We ran PET-MAD-S 1.6+D3(BJ) calculations in UPET for 8 point defects in crystals that contain oxygen. The table gives the resulting distance to the site's neighbours and change in volume per atom for each of them.

| crystal | crystal structure | defect | mean distance to neighbours (Å) | change in volume (%) |
|---|---|---|---|---|
| ZnCdO2 | Cm | 16.7% Ga | 1.868 | -3.47 |
| Ba2HfPbO6 | Fm-3m | Ta-doped, cell of 40 atoms | 2.018 | -1.52 |
| Ta2O5 | Pmmn | 25% Sb | 1.976 | -0.36 |
| MgTa2O6 | P4_2/mnm | Ti-doped, cell of 36 atoms | 1.970 | -0.26 |
| Mg2SO | P4/mmm | Cl-doped, +0.5% biaxial strain in the (001) plane, cell of 32 atoms | 2.439 | 0.11 |
| RbLuSO | R3m | Cl-doped, cell of 28 atoms | 2.756 | 0.38 |
| MgZnO2 | Cm | 11.1% La, −2% biaxial strain in the (10-10) plane | 2.252 | 2.46 |
| Na2Al3AgO6 | C2/m | Pb-doped, cell of 48 atoms | 2.165 | 4.20 |

Looking at the distance to the site's neighbours column, the values range from 1.868 Å for ZnCdO2 with 16.7% Ga up to 2.756 Å for Cl-doped RbLuSO. On the whole, a larger change in volume per atom tends to come with a larger distance to the site's neighbours.

Ti-doped MgTa2O6 and Ta-doped Ba2HfPbO6 go against this tendency. With a change in volume per atom of -0.26 %, Ti-doped MgTa2O6 is above Ta-doped Ba2HfPbO6 (-1.52 %), while the distance to the site's neighbours of Ti-doped MgTa2O6, 1.970 Å, is smaller than that of Ta-doped Ba2HfPbO6, 2.018 Å. The tendency also breaks down for Pb-doped Na2Al3AgO6 and Cl-doped Mg2SO. Although Pb-doped Na2Al3AgO6 has a larger change in volume per atom than Cl-doped Mg2SO, 4.20 % versus 0.11 %, its distance to the site's neighbours of 2.165 Å is smaller than the 2.439 Å of Cl-doped Mg2SO.